**Calculation of outward shift of the neighbours and defect formation energy for point defects in crystals that contain selenium**

For 8 point defects in crystals that contain selenium, the outward shift of the neighbours and defect formation energy were calculated with PBE using VASP, and the values are given below.

| crystal | crystal structure | defect | mean outward shift of neighbours (Å) | defect formation energy (eV) |
|---|---|---|---|---|
| Sc2Te2Se | P-6m2 | Se-on-Te antisite, cell of 35 atoms | -0.13 | -0.46 |
| Sn2SeS3 | Ima2 | S-on-Se antisite, cell of 24 atoms | -0.02 | -0.08 |
| CdSe | rock salt | Se vacancy, cell of 31 atoms | 0.12 | 0.24 |
| Zn5TeSeS3 | R3m | Te-on-S antisite (site 2 of 3), cell of 30 atoms | 0.21 | 0.84 |
| SnPb3TeSe2S | Pmmm | Se vacancy, cell of 31 atoms | -0.06 | 2.10 |
| ZnCd5Se5S | P3m1 | Cd vacancy (site 3 of 5), cell of 35 atoms | -0.22 | 3.20 |
| Zn2SeS | P3m1 | Se vacancy (site 2 of 3), cell of 35 atoms | -0.29 | 3.30 |
| Sc4Se3S3 | – | S vacancy (3-fold site), sheet, cell of 19 atoms | 0.19 | 3.66 |

For the Te-on-S antisite in Zn5TeSeS3 an outward shift of the neighbours of 0.21 Å was obtained, the largest in the set, and for the Se vacancy in Zn2SeS one of -0.29 Å, the smallest. In this set, the defect formation energy and the outward shift of the neighbours appear to be unrelated.

Only neutral defects are treated, and the energies are stated for exchange of atoms with the pure elements.